Here we have 11 point defects in crystals that contain yttrium, and for each one the defect formation energy and outward shift of the neighbours were calculated with PBEsol, using Quantum ESPRESSO 7.5.

| crystal | crystal structure | defect | defect formation energy (eV) | mean outward shift of neighbours (Å) |
|---|---|---|---|---|
| Y3Sc5N8 | Pmm2 | Sc-on-Y antisite (site 1 of 2), cell of 32 atoms | −0.5 | −0.1 |
| Y2O3 | P-3m1 | O vacancy (6-fold site), cell of 29 atoms | 0.2 | 0.1 |
| Y2Sc3N5 | C2/m | Y-on-Sc antisite (site 1 of 2), cell of 30 atoms | 0.6 | 0.1 |
| YSc5N6 | P-3m1 | N vacancy (site 3 of 3), cell of 35 atoms | 3.3 | 0.1 |
| Y2PF3 | Cmmm | P vacancy, cell of 23 atoms | 3.3 | 0.1 |
| YSc2N3 | P-3m1 | N vacancy (next to 6 Sc), cell of 23 atoms | 3.6 | 0.1 |
| Y2Sc3AlN6 | Cm | N vacancy (next to 1 Al), cell of 35 atoms | 3.6 | 0.1 |
| YTaO4 | P2/c | Y-on-Ta antisite, cell of 24 atoms | 4.1 | 0.2 |
| Y2PCl3 | P4/mmm | Cl vacancy (4-fold site), cell of 23 atoms | 4.8 | 0.0 |
| YNi2Si2 | I4/mmm | Y vacancy, cell of 24 atoms | 5.1 | 0.0 |
| YScAl2N4 | P2/m | Y vacancy, cell of 31 atoms | 8.0 | 0.0 |

Of all the crystals here, the defect formation energy is highest for the Y vacancy in YScAl2N4 (8.0 eV) and lowest for the Sc-on-Y antisite in Y3Sc5N8 (−0.5 eV). Knowing the outward shift of the neighbours of a crystal here doesn't tell you much about its defect formation energy, since the two aren't related in any obvious way. Here the defects carry no charge, and their energies assume atoms are exchanged with the pure elements.